# Density, elastic constant C12 and lattice parameter a across crystals of space group P3m1

This table holds calculated values of the density, elastic constant C12 and lattice parameter a for 6 crystals of space group P3m1. The calculations were done in LAMMPS at the MEAM level.

| crystal | density (g/cm³) | C12 (GPa) | a (Å) |
|---|---|---|---|
| FeCo2Ni | 8.595 | 150 | 2.508 |
| FeCoNi | 8.499 | 145 | 2.511 |
| FeCo4Ni3 | 8.736 | 150 | 2.498 |
| Fe2Co7Ni | 8.655 | 150 | 2.509 |
| Co7Pd3 | 9.842 | 168 | 2.625 |
| FePd | 9.970 | 165 | 2.674 |

There is a general tendency for the density to be higher in crystals whose elastic constant C12 is higher. Not every pair follows this. Although Co7Pd3 has a higher elastic constant C12 than FePd (168 GPa against 165 GPa), its density is lower (9.842 g/cm³ against 9.970 g/cm³). Co7Pd3 has the highest elastic constant C12 of the table, 168 GPa. At the other end is FeCoNi, with 145 GPa.